This table collects calculated minimum direct gaps for 8 crystals that contain lithium, obtained with r2SCAN as implemented in Quantum ESPRESSO 7.5. Before these calculations, all structures had been relaxed with PBE. No calculation is needed for the mean atomic mass, which is determined by the formula.

| crystal | minimum direct gap (eV) | mean atomic mass (u) |
|---|---|---|
| Na5LiF6 (C2/m) | 7.2 | 20 |
| LiTaO3 (R-3) | 4.6 | 47 |
| RbLiNb2O6 (R3) | 4.4 | 37 |
| Li2TaNbO6 (Amm2) | 3.8 | 38 |
| Li2AgF3 (C2/m) | 2.8 | 30 |
| LiAgF2 (Pmn2_1) | 2.1 | 38 |
| NaLiTa2O4 (P-3m1) | 1.9 | 57 |
| NaLiNb2O4 (P-3m1) | 1.8 | 35 |

The minimum direct gap and the mean atomic mass show no clear relation in this table. For minimum direct gap, the extremes are Na5LiF6 with 7.2 eV and NaLiNb2O4 with 1.8 eV.

Calculations of this kind do not show whether all of these crystals can be made. Some of them exist only on paper.